In this example, ABINIT and RPBE were used to calculate the effective electron mass, effective hole mass and band gap for 6 crystals of space group P3m1, and the results are collected in the table below. These calculations start from structures that had already been relaxed with PBE. Strictly speaking, the mean atomic mass is not a result of these calculations but a value that follows from the formula.

```
crystal,electron mass (mₑ),mean atomic mass (u),hole mass (mₑ),band gap (eV)
HfSi7C8,0.50,29.4,0.83,1.03
ZnSiN2,0.23,30.4,0.64,0.70
Si7GeC8,0.34,22.8,0.61,1.88
SiC,0.35,20.0,0.56,1.77
Zr3Si5C8,0.88,31.9,0.37,0.87
ZrSi7C8,0.34,24.0,0.32,0.71
```

Among these crystals, HfSi7C8 has the largest effective hole mass (0.83 mₑ). The smallest value, 0.32 mₑ, is found for ZrSi7C8. Within this table, knowing the effective hole mass of a crystal does not help to predict its band gap in any clear way. With RPBE, calculated band gaps usually come out smaller than measured ones.